### Crystals of space group Pmm2 that contain selenium: lattice parameter a, density and effective hole mass

Listed below are 6 crystals of space group Pmm2 that contain selenium together with their lattice parameter a, density and effective hole mass. These values were obtained from calculations with PBE+D3(BJ) performed in VASP 6.6.1. Unlike the other columns, the mean atomic mass was derived from the formula of each crystal rather than calculated.

```
crystal	a (Å)	density (g/cm³)	hole mass (mₑ)	mean atomic mass (u)
W3MoTe2Se6	3.34	9.072	1.0	114.7
Al2Se2BrCl	3.53	4.016	0.5	54.5
WMo3Se8	3.28	7.723	0.9	92.0
Mo2SeS3	3.18	5.677	0.8	61.2
Mo2TeSe3	3.33	7.374	1.1	92.7
W3MoTe4Se4	3.39	9.178	1.2	122.8
```

Among these crystals, Mo2SeS3 had the smallest lattice parameter a (3.18 Å) and Al2Se2BrCl the largest (3.53 Å). The mean atomic mass did not follow the lattice parameter a in any recognizable way among these crystals.